### Computed values for films that contain bismuth: mean nearest-neighbour distance and minimum direct gap

With PBE in VASP 6.6.1, the mean nearest-neighbour distance and minimum direct gap were calculated for 9 films that contain bismuth. The results are listed in the table.

```
crystal              crystal structure                   film  mean nearest-neighbour distance (Å)  minimum direct gap (eV)
NbBiO4(010)                       P2/c                 17.2 Å                               1.9869                     2.41
Na2BiSbO4(100)                      C2                 11.8 Å                               2.1241                     1.59
Bi2SeO2(101)                    I4/mmm                  3.7 Å                               2.2993                     1.92
Al2BiAs(11-20)                     R3m                  8.6 Å                               2.5492                     1.09
Al2Ga2BiSb2P(11-20)                  –  9 Å, P at the surface                               2.5526                     0.60
GaInBiAs(11-20)                    R3m                  4.5 Å                               2.5772                     1.34
BiSI(010)                         Pnma                  8.3 Å                               2.7067                     2.17
BiSb3Te5Se(010)                     Cm                  6.4 Å                               2.8407                     0.24
SrCa2BiP(110)                   P4/mmm                 12.3 Å                               2.9308                     0.55
```

A tendency is seen between mean nearest-neighbour distance and minimum direct gap. Where the mean nearest-neighbour distance is larger, the minimum direct gap is mostly smaller. BiSI(010) is an exception. Its mean nearest-neighbour distance is larger than that of Al2BiAs(11-20) (2.7067 Å against 2.5492 Å). Yet its minimum direct gap, 2.17 eV, is larger than that of Al2BiAs(11-20), 1.09 eV. Of all entries, the mean nearest-neighbour distance of SrCa2BiP(110) is largest (2.9308 Å). That of NbBiO4(010) is smallest (1.9869 Å).